### Calculated minimum direct gap and electron affinity for films that contain zirconium

Each row is one of 8 films that contain zirconium. The columns give minimum direct gap and electron affinity. Every value was calculated with PBEsol, using VASP.

| crystal | crystal structure | film | minimum direct gap (eV) | electron affinity (eV) |
|---|---|---|---|---|
| Zr3S2O4(100) | – | 8 Å, S at the surface | 1.804 | 5.23 |
| ZrSi3O8(100) | Cmmm | 9.1 Å | 1.927 | 4.92 |
| ZrInAgTe3(010) | P2_1/m | 8.2 Å | 0.759 | 4.31 |
| Zr3Ti2O10(100) | – | 9 Å, Ti at the surface | 1.697 | 4.30 |
| ZrZnO3(11-20) | R3c | 5.3 Å | 2.972 | 3.71 |
| ZrSO(001) | P2_13 | 11.4 Å | 1.970 | 2.86 |
| Zr3Hf2O10(100) | – | 9 Å, Hf at the surface | 3.283 | 2.01 |
| Ba2ZrO4(100) | I4/mmm | 4.2 Å | 2.857 | 1.07 |

The minimum direct gap and the electron affinity tend to move in opposite directions. Crystals with a larger minimum direct gap mostly have a smaller electron affinity. The trend fails for Zr3S2O4(100) and ZrInAgTe3(010). By minimum direct gap, Zr3S2O4(100) is ahead: 1.804 eV against 0.759 eV. By electron affinity, the result is larger for Zr3S2O4(100): 5.23 eV against 4.31 eV. ZrSi3O8(100) and Zr3Ti2O10(100) form another exception. ZrSi3O8(100) has the larger minimum direct gap, at 1.927 eV against 1.697 eV. Yet its electron affinity is larger, at 4.92 eV against 4.30 eV. No crystal here exceeds Zr3S2O4(100) in electron affinity, at 5.23 eV. None falls below Ba2ZrO4(100), at 1.07 eV.